Calculations with PET-OMAD-S in UPET 0.3.1 gave the lattice parameter c and volume per atom listed here for 6 crystals of space group I4_1md that contain phosphorus.

```
crystal	c (Å)	volume per atom (Å³)
MoP	11.091	14.15
WP	11.108	14.28
TaP	11.269	15.45
NbP	11.288	15.57
LaIrP	13.775	20.24
BaInP	15.499	28.81
```

Ranking the crystals by volume per atom gives the same sequence as ranking them by lattice parameter c, with no exception.